Table of density of states near the Fermi level, distance to the site's neighbours and change in volume per atom for point defects in crystals that contain titanium

The table below lists the density of states near the Fermi level, distance to the site's neighbours and change in volume per atom of 15 point defects in crystals that contain titanium, as calculated with PBEsol in GPAW.

```
crystal       crystal structure                                        defect  DOS within 0.4 eV of the Fermi level (states/eV per atom)  mean distance to neighbours (Å)  change in volume (%)
HfTiGe2                    Amm2                                      12.5% Zr                                                       0.51                             2.96                  0.09
Ti                          hcp                                      6.25% Hf                                                       1.20                             2.92                  1.93
Ti2Si3Ge                   P2/c                                      8.33% Nb                                                       0.34                             2.85                  0.32
Ti3Au                     Pm-3n                    Ag-doped, cell of 32 atoms                                                       1.11                             2.83                  0.16
TiAl4Mo                    Amm2  25% W, −1% biaxial strain in the (010) plane                                                       0.62                             2.80                 -0.08
TiFe2                  P6_3/mmc                                      8.33% Mn                                                       1.30                             2.74                 -0.20
TiBe12                   I4/mmm                    Hf-doped, cell of 52 atoms                                                       0.20                             2.71                  1.14
TiSi                       Pnma                                        25% Ge                                                       0.41                             2.60                  1.87
Ti2Al9Ni2Cu2               P3m1                                        25% Co                                                       0.46                             2.60                 -0.12
TiFe                  CsCl type                                      6.25% Co                                                       0.46                             2.54                  0.09
HfTiN2                     P3m1                                       16.7% O                                                       0.38                             2.25                  0.31
Hf4Ti2C3N3                 C2/m                                       16.7% B                                                       0.25                             2.24                  0.84
TiNbC2                     R-3m                    Ta-doped, cell of 28 atoms                                                       0.31                             2.20                  0.02
Ba2TiTaO6                P4/mmm                                       16.7% N                                                       0.00                             2.02                  1.73
MgTiB4                   P6/mmm                                         25% C                                                       0.25                             1.69                 -4.39
```

Sorting the crystals by change in volume per atom gives no recognizable order in the density of states near the Fermi level. Of the crystals listed, Ti with 6.25% Hf has the largest change in volume per atom, 1.93 %, and MgTiB4 with 25% C the smallest, -4.39 %.